Minimum direct gaps for a set of crystals of space group P3m1

Calculated minimum direct gaps are tabulated for 8 crystals of space group P3m1. Calculations were done with WC in Elk 10.4.9. Prior to these calculations, all structures had been relaxed with PBEsol. The mean atomic mass is not a calculated result. It follows from the formula.

| crystal | mean atomic mass (u) | minimum direct gap (eV) |
|---|---|---|
| ScAlInN3 | 38 | 2.200 |
| Al2GaP3 | 36 | 1.996 |
| MgCdSe2 | 74 | 1.262 |
| TiSi5C6 | 22 | 1.222 |
| Al2GaAs3 | 58 | 1.013 |
| Al2InSb3 | 89 | 0.622 |
| Ge2PbTe2Se | 114 | 0.473 |
| Al2GaSb3 | 81 | 0.448 |

- Where the mean atomic mass is higher, the minimum direct gap is usually smaller.
- The trend is not followed by ScAlInN3 and TiSi5C6. The mean atomic mass of ScAlInN3 is higher (38 u, against 22 u for TiSi5C6), while the minimum direct gap of ScAlInN3, at 2.200 eV, is larger than the 1.222 eV of TiSi5C6.
- Down one group of the periodic table, with all else fixed, the minimum direct gap decreases steadily: Al2GaP3 1.996 eV, Al2GaAs3 1.013 eV, Al2GaSb3 0.448 eV.